Effective electron mass and effective hole mass across crystals of 5 elements

We calculate the effective electron mass and effective hole mass of 13 crystals of 5 elements with LAK in VASP and collect the values in the table below. The calculations start from structures already relaxed with PBE. The formula alone fixes the mean atomic mass, so it is not a calculated result.

<table>
<tr><th>crystal</th><th>structure</th><th>electron mass (mₑ)</th><th>mean atomic mass (u)</th><th>hole mass (mₑ)</th></tr>
<tr><td>Si2GeSn2CN8</td><td>Pm</td><td>0.3</td><td>35</td><td>1.819</td></tr>
<tr><td>YScAlGaN4</td><td>P2/m</td><td>0.2</td><td>36</td><td>0.358</td></tr>
<tr><td>HfSi2GeN4O2</td><td>P1</td><td>0.5</td><td>40</td><td>2.660</td></tr>
<tr><td>NaLiTaNbO6</td><td>R3</td><td>1.3</td><td>40</td><td>2.586</td></tr>
<tr><td>ScAl2GaIn2N6</td><td>Cm</td><td>0.3</td><td>40</td><td>0.768</td></tr>
<tr><td>Y2AlGa3In2N8</td><td>Pm</td><td>0.2</td><td>47</td><td>0.880</td></tr>
<tr><td>NaLiTaNbS6</td><td>R3</td><td>0.7</td><td>50</td><td>1.097</td></tr>
<tr><td>SrCaSnPbO6</td><td>Cm</td><td>0.4</td><td>55</td><td>1.691</td></tr>
<tr><td>Al3In3SbAs2P3</td><td>P31m</td><td>0.2</td><td>66</td><td>0.243</td></tr>
<tr><td>Al3In3Sb2AsP3</td><td>P31m</td><td>0.2</td><td>70</td><td>0.219</td></tr>
<tr><td>Al2In2SbAs2P</td><td>P1</td><td>0.1</td><td>73</td><td>0.219</td></tr>
<tr><td>CdHgSb2S4Cl2</td><td>Pmn2_1</td><td>0.4</td><td>76</td><td>1.280</td></tr>
<tr><td>Cs2SnPbBr3Cl3</td><td>Pm</td><td>0.3</td><td>94</td><td>0.240</td></tr>
</table>

In most pairs of crystals, the one with the larger effective hole mass also has the larger effective electron mass. Y2AlGa3In2N8 breaks the pattern relative to Cs2SnPbBr3Cl3. Its effective hole mass is larger (0.880 mₑ against 0.240 mₑ), and still its effective electron mass is smaller (0.2 mₑ against 0.3 mₑ). The mean effective hole mass is 2.312 mₑ for the 3 crystals that contain oxygen and 0.712 mₑ for all others.